For 16 crystals of space group P3m1 that contain selenium, the lattice parameter a and density are given in the following table. The values were obtained from calculations with SevenNet-l3i5+D3(BJ) in SevenNet 0.13.0. The mean atomic mass in the table is not a result of the calculations. It follows directly from the formula.

```
crystal        a (Å)  mean atomic mass (u)  density (g/cm³)
W2TeSe2S      3.3018                114.21              9.3
WMoTeSe3      3.3373                107.38              8.5
In4Te2SeS     4.1266                103.19              5.4
MgCd2Te2Se    4.4933                 97.22              5.1
Cd3HgSe2S2    4.2548                 94.99              5.8
Mo2TeSe3      3.3377                 92.74              7.3
Ga2In2TeSe3   3.9508                 91.70              5.4
W2SeS3        3.1870                 90.47              8.4
Ga6In2Te3Se5  3.9692                 89.10              5.3
Hf2SeS3       3.6279                 88.69              6.5
Sn2Se3S       3.7894                 84.40              5.5
MnCdSe2       4.2568                 81.32              5.0
WMoSeS3       3.1873                 75.82              7.0
MgCdSe2       4.2760                 73.66              4.5
Al2Ga5InSe8   3.8034                 71.82              4.7
Ga4TeSeS2     3.7538                 68.70              4.6
```

The smallest lattice parameter a in this set, 3.1870 Å, belongs to W2SeS3, and the largest lattice parameter a, 4.4933 Å, belongs to MgCd2Te2Se. In general, the density tends to be lower where the lattice parameter a is larger. This is a tendency, not a strict rule. Not all crystals follow the trend, as Cd3HgSe2S2 and Ga4TeSeS2 show. The lattice parameter a is larger for Cd3HgSe2S2 (4.2548 Å versus 3.7538 Å), but the density of Cd3HgSe2S2, 5.8 g/cm³, is higher than that of Ga4TeSeS2, 4.6 g/cm³. A further exception is found for In4Te2SeS and Al2Ga5InSe8. The larger lattice parameter a is held by In4Te2SeS (4.1266 Å against 3.8034 Å), yet its density is higher: 5.4 g/cm³ compared with 4.7 g/cm³ for Al2Ga5InSe8. When the mean lattice parameter a is taken separately, 3.2534 Å is obtained for the 4 crystals that contain tungsten and 3.9700 Å for the others.